**Maximum atomic spin moment and work function for films with (111) faces**

The table lists maximum atomic spin moment and work function for 6 films with (111) faces, calculated with LDA in VASP 6.6.1.

| crystal | crystal structure | film | max. spin moment of an atom (μB) | work function (eV) |
|---|---|---|---|---|
| Ni5Pd2(111) | – | 14 Å, Pd at the surface | 0.671 | 5.6 |
| Ni5Ru2(111) | – | 14 Å, Ru at the surface | 0.524 | 5.6 |
| Ni(111) | fcc | 4.0 Å | 0.630 | 5.5 |
| FeNi3(111) | Cu3Au type | 6.0 Å | 2.774 | 5.4 |
| Fe2Au3(111) | – | 12 Å, Fe at the surface | 2.851 | 4.9 |
| Fe(111) | bcc | 12.7 Å | 2.371 | 4.6 |

A larger maximum atomic spin moment tends to go with a smaller work function. Compare Ni5Pd2(111) with Ni(111). With 0.671 μB, Ni5Pd2(111) has the larger maximum atomic spin moment (against 0.630 μB), yet its work function of 5.6 eV is larger than the 5.5 eV of Ni(111). The 3 entries that contain iron average 5.0 eV in work function, against 5.6 eV for all other entries.